Here I have collected density and formation energy for 9 crystals of space group Cm that contain gold. All values were calculated with PBEsol, using VASP.

```
crystal      density (g/cm³)  formation energy (eV/atom)
In5Ag4AuSn2              9.3                      -0.036
In4Ag6AuPd              10.9                      -0.141
Au4Pb2SbAs3             10.0                       0.097
Al2GaAu3Se6              6.6                      -0.293
In4CoAg6Au              10.7                       0.011
K4AgAuSbP                4.2                      -0.411
Al2GaAu3Te6              6.8                      -0.149
Sc2Nb2CuAu               8.4                      -0.129
Al2GaAu3S6               5.8                      -0.395
```

In4Ag6AuPd has the highest density here, at 10.9 g/cm³, and K4AgAuSbP the lowest, at 4.2 g/cm³. Crystals with a higher formation energy tend to have a higher density as well, though not in every case. The tendency does not hold for In5Ag4AuSn2 and In4Ag6AuPd. Although In5Ag4AuSn2 has the higher formation energy, -0.036 eV/atom compared with -0.141 eV/atom, its density of 9.3 g/cm³ is lower than the 10.9 g/cm³ of In4Ag6AuPd. For the 3 entries that contain indium, the mean density is 10.3 g/cm³. The remaining entries give 7.0 g/cm³. Calculations of this kind do not show whether all of these crystals can be made. Some of them exist only on paper.